Films that contain indium and their calculated ionisation energy, electron affinity and band gap

For 8 films that contain indium, the ionisation energy, electron affinity and band gap were obtained from optB88-vdW calculations carried out in CP2K, and the results are compiled below. All calculations were carried out on structures previously relaxed with PBEsol.

| crystal | crystal structure | film | ionisation energy (eV) | electron affinity (eV) | band gap (eV) |
|---|---|---|---|---|---|
| YSc3InN5(010) | Imm2 | 4.6 Å | 3.97 | 2.83 | 1.14 |
| Sc2AlIn2N5(010) | Imm2 | 6.8 Å | 4.44 | 3.45 | 0.99 |
| Al3In2B5N10(11-20) | – | 7 Å, In at the surface | 4.35 | 3.65 | 0.70 |
| AgInTe2(11-20) | R-3m | 4.2 Å | 5.45 | 3.68 | 1.77 |
| ScInO3(001) | C2/m | 19.7 Å | 6.79 | 4.03 | 2.77 |
| InBi(110) | zinc blende | 9.5 Å | 4.26 | 4.03 | 0.23 |
| Al2InP3(100) | I-4m2 | 7.9 Å | 5.81 | 4.45 | 1.36 |
| GaInS3(11-20) | R3c | 9.5 Å | 6.68 | 5.67 | 1.00 |

With 5.67 eV, the electron affinity of GaInS3(11-20) is the largest in the set. The smallest electron affinity, 2.83 eV, is calculated for YSc3InN5(010). A larger electron affinity is generally accompanied by a higher ionisation energy, although the trend is not strict. This tendency is not followed by InBi(110) and Sc2AlIn2N5(010). Although the electron affinity of InBi(110) is larger (4.03 eV against 3.45 eV), its ionisation energy of 4.26 eV is lower than the 4.44 eV of Sc2AlIn2N5(010). When the crystals are divided according to whether they contain nitrogen, mean electron affinities of 3.31 eV (for the 3 that do) and 4.37 eV (for the others) are obtained.